# Calculated Debye temperature, volume per atom and density for crystals of space group C2

This table holds Debye temperature, volume per atom and density of 7 crystals of space group C2, each computed with PBEsol using GPAW.

```
crystal,elastic Debye temperature (K),volume per atom (Å³),density (g/cm³)
Cs2AlGaS4,166.72,30.156,3.4
ScInSi2O7,582.24,11.822,4.2
Al3GaRu2,533.99,13.792,7.1
ZnBeGe2As2P2,409.42,19.756,4.5
Ga2CuAgTe2Se2,220.71,25.593,5.9
Si5Ge2C3,719.35,13.898,3.8
Ga3In2As5,280.43,24.908,5.4
```

The Debye temperature is highest for Si5Ge2C3 and lowest for Cs2AlGaS4, at 719.35 K and 166.72 K. The volume per atom tends to fall as the Debye temperature rises, with some exceptions. Not every pair follows this. For Si5Ge2C3 the Debye temperature is 719.35 K, for ScInSi2O7 it is 582.24 K, yet the volume per atom of Si5Ge2C3, at 13.898 Å³, is larger than the 11.822 Å³ of ScInSi2O7.